For 8 crystals that contain oxygen, the table gives the effective hole mass and band gap as calculated with PBEsol in CP2K 2026.2. The crystal structures used here are relaxed beforehand with r2SCAN. We take the mean atomic mass from the formula, not from the calculations.

```
crystal	structure	hole mass (mₑ)	band gap (eV)	mean atomic mass (u)
LaTiNO2	Pmma	0.40	0.70	46.56
KAgO	I4/mmm	3.05	1.48	54.32
NaScSn2O6	P4/mmm	1.84	1.51	40.14
LuYIn2O6	Imm2	1.29	1.87	58.95
Lu3NbO7	Cmcm	3.03	2.66	66.35
Y12SiO20	I23	1.68	2.89	42.88
CaZrHfPbO6	R3m	1.56	3.62	61.30
ScAlO3	R3m	0.87	3.94	23.99
```

Of all crystals in the table, ScAlO3 has the largest band gap (3.94 eV) and LaTiNO2 the smallest (0.70 eV). In this table, effective hole mass and band gap show no clear relation. PBEsol usually gives band gaps that are smaller than the measured values.